**Defect formation energy, maximum shift of a host atom and outward shift of the neighbours for a set of indium vacancies**

Below are defect formation energy, maximum shift of a host atom and outward shift of the neighbours of 17 indium vacancies. They come from PET-OMat-S calculations run in UPET.

```
crystal     crystal structure                                                                  defect  defect formation energy (eV)  max. shift of a host atom (Å)  mean outward shift of neighbours (Å)
GaInSb2                   R3m                                            In vacancy, cell of 27 atoms                         1.826                           0.53                                 −0.47
AlInAsP                  Pmm2                                            In vacancy, cell of 31 atoms                         3.482                           0.53                                 −0.30
InAlSb2                Pmn2_1                                            In vacancy, cell of 31 atoms                         2.199                           0.48                                 −0.40
GaIn2BiO6                  R3                              In vacancy (site 1 of 2), cell of 29 atoms                         5.377                           0.46                                  0.19
AlGaIn2Sb4               Pmm2                                            In vacancy, cell of 31 atoms                         2.043                           0.43                                 −0.40
GaIn2Sb3                 P3m1                              In vacancy (site 1 of 2), cell of 23 atoms                         2.041                           0.41                                 −0.37
GaInAsP                  P3m1                             In vacancy (next to 4 As), cell of 31 atoms                         2.184                           0.39                                 −0.37
GaIn2Sb2As             Pmn2_1                    In vacancy (next to 3 As and 1 Sb), cell of 23 atoms                         2.677                           0.36                                 −0.24
AlGaIn2As4              P-42m                                            In vacancy, cell of 31 atoms                         2.981                           0.35                                 −0.31
InN                    I4/mmm   In vacancy, −2.4% biaxial strain in the (001) plane, cell of 31 atoms                         2.960                           0.22                                  0.15
InAs                     Imm2  In vacancy, +2.25% biaxial strain in the (110) plane, cell of 31 atoms                         2.797                           0.22                                 −0.19
GaIn7N8                  P3m1                              In vacancy (site 1 of 7), cell of 47 atoms                         5.799                           0.21                                  0.19
GaInCdO4                 Imma                                            In vacancy, cell of 27 atoms                         8.033                           0.19                                  0.16
AlIn2P3                 P-3m1                                            In vacancy, cell of 23 atoms                         1.770                           0.10                                  0.05
Sc3InN4                  Fmmm                                            In vacancy, cell of 31 atoms                         4.280                           0.10                                  0.08
Sc2Al2InN5               R-3m                                            In vacancy, cell of 39 atoms                         3.322                           0.09                                  0.08
Zr2InC               P6_3/mmc                                            In vacancy, cell of 31 atoms                         2.167                           0.04                                  0.00
```

As a tendency, a larger outward shift of the neighbours goes with a higher defect formation energy. One exception involves the In vacancy in AlIn2P3 and the In vacancy in InAlSb2. Of the two, the In vacancy in AlIn2P3 has the larger outward shift of the neighbours, 0.05 Å to −0.40 Å. Its defect formation energy, at 1.770 eV, is lower than the 2.199 eV of the In vacancy in InAlSb2. The 5 crystals that contain antimony have a mean defect formation energy of 2.157 eV. The others average 3.763 eV. Each defect is neutral. Its energy is given for atoms exchanged with the pure elements.